### Calculated electron affinity, minimum direct gap and surface energy of films that contain hydrogen

For 9 films that contain hydrogen, the electron affinity, minimum direct gap and surface energy were calculated with PBEsol using VASP 6.6.1 and are given below.

| crystal | crystal structure | film | electron affinity (eV) | minimum direct gap (eV) | surface energy (J/m²) |
|---|---|---|---|---|---|
| CsHClF(010) | Ima2 | 6.9 Å | 1.632 | 5.14 | 0.12 |
| K2MgH2F2(001) | I4/mmm | 6.6 Å | 0.740 | 3.82 | 0.14 |
| Na2HF(110) | P4/mmm | 9.4 Å | 0.686 | 3.79 | 0.25 |
| YbH2(100) | Pnma | 11.3 Å | 2.543 | 3.37 | 0.83 |
| LiHC2O2(010) | P-1 | 9.4 Å | 3.340 | 2.99 | 0.29 |
| Cs2HF(11-20) | R-3m | 4.3 Å | 0.626 | 2.52 | 0.18 |
| AlH3(001) | Pnnm | 8.6 Å | 3.577 | 2.24 | 0.92 |
| BaPbH6(11-20) | R-3m | 3.6 Å | 3.565 | 1.54 | 0.30 |
| Li4HN(001) | I4_1/a | 9.8 Å | 1.432 | 1.21 | 0.88 |

In general, the minimum direct gap is smaller where the surface energy is higher. The tendency fails for YbH2(100) and Cs2HF(11-20). Although YbH2(100) has the higher surface energy, 0.83 J/m² against 0.18 J/m², its minimum direct gap of 3.37 eV is larger than the 2.52 eV of Cs2HF(11-20). In this set, Li4HN(001) has the smallest minimum direct gap, 1.21 eV, and CsHClF(010) the largest, 5.14 eV.